### Calculated distance to the site's neighbours and density of states near the Fermi level of point defects in crystals that contain gallium

The table below lists the distance to the site's neighbours and density of states near the Fermi level of 12 point defects in crystals that contain gallium, all calculated with PBEsol in GPAW.

| crystal | crystal structure | defect | mean distance to neighbours (Å) | DOS within 0.4 eV of the Fermi level (states/eV per atom) |
|---|---|---|---|---|
| SrGa2 | P6/mmm | K-doped, cell of 24 atoms | 3.4752 | 0.47 |
| GaMo2C | P6_3/mmc | 25% Sn, +1.2% biaxial strain in the (0001) plane | 2.9871 | 0.61 |
| Ti5Ga4 | P6_3/mcm | 10% Hf | 2.9395 | 1.02 |
| Nb3Ga | Pm-3n | Sb-doped, cell of 32 atoms | 2.9155 | 1.20 |
| GaGeSbTe4 | – | Sn-doped, sheet, cell of 28 atoms | 2.9003 | 0.41 |
| LiGa3 | Cu3Au type | Zr-doped, cell of 32 atoms | 2.8954 | 0.35 |
| Ga5GeSn2 | P3m1 | 20% As | 2.8284 | 0.36 |
| KGa2In2 | I4/mmm | 25% Al | 2.7861 | 0.31 |
| LiGa2Ir | Heusler | Sn-doped, cell of 32 atoms | 2.6884 | 0.41 |
| Sr2Al2GaGe | Pmm2 | Pb-doped, cell of 24 atoms | 2.6629 | 0.38 |
| Al2GaAs3 | Immm | 25% Si | 2.5732 | 0.40 |
| GaCuSeS | P3m1 | 11.1% As | 2.4221 | 0.20 |

A larger distance to the site's neighbours mostly goes together with a higher density of states near the Fermi level in this table, although some crystals depart from this. Compare K-doped SrGa2 with Sb-doped Nb3Ga. The distance to the site's neighbours is 3.4752 Å for K-doped SrGa2 and 2.9155 Å for Sb-doped Nb3Ga, so that of K-doped SrGa2 is larger. Even so, the density of states near the Fermi level of K-doped SrGa2, 0.47 states/eV per atom, is lower than that of Sb-doped Nb3Ga, 1.20 states/eV per atom. Another departure concerns Zr-doped LiGa3 and Sn-doped LiGa2Ir. Although Zr-doped LiGa3 has the larger distance to the site's neighbours of the two, 2.8954 Å as opposed to 2.6884 Å, it shows the lower density of states near the Fermi level: 0.35 states/eV per atom against 0.41 states/eV per atom for Sn-doped LiGa2Ir.